Volume per atom, minimum optical phonon frequency and density of crystals of space group R-3m

The table below lists the volume per atom, minimum optical phonon frequency and density of 11 crystals of space group R-3m, which I calculated with PBEsol in the unnamed code.

| crystal | volume per atom (Å³) | min. optical phonon at Γ (cm⁻¹) | density (g/cm³) |
|---|---|---|---|
| Al4C3 | 11.479 | 167.9 | 2.975 |
| Si3Ge2 | 21.031 | 58.0 | 3.624 |
| Si3Sn2 | 25.282 | 32.7 | 4.226 |
| Cs2Ge2O3 | 23.207 | -42.5 | 4.692 |
| NaAsSe2 | 22.621 | 86.0 | 4.695 |
| MgCrO2 | 9.030 | 270.7 | 4.979 |
| Nb2Co3Mo | 13.345 | 83.3 | 9.510 |
| TaVC2 | 9.895 | 130.3 | 10.737 |
| NiRu | 12.033 | 141.2 | 11.024 |
| RhRu | 13.415 | 127.3 | 12.624 |
| HfTa4C5 | 11.166 | 92.2 | 14.311 |

MgCrO2 has the highest minimum optical phonon frequency in the table, at 270.7 cm⁻¹, and Cs2Ge2O3 the lowest minimum optical phonon frequency, at -42.5 cm⁻¹. Sorting the table by volume per atom puts most crystals in roughly the reverse order by minimum optical phonon frequency, so a larger volume per atom usually means a lower minimum optical phonon frequency. Not every crystal fits. Compared with TaVC2, Al4C3 has a larger volume per atom (11.479 Å³ versus 9.895 Å³) but a higher minimum optical phonon frequency (167.9 cm⁻¹ versus 130.3 cm⁻¹). A further counterexample is NiRu compared with HfTa4C5. The volume per atom of NiRu is larger (12.033 Å³ vs. 11.166 Å³), while its minimum optical phonon frequency of 141.2 cm⁻¹ is higher than the 92.2 cm⁻¹ I computed for HfTa4C5. For the table of phonon frequencies, the convention I follow is that a negative number marks an imaginary frequency. An imaginary frequency indicates that this form of the structure is not stable.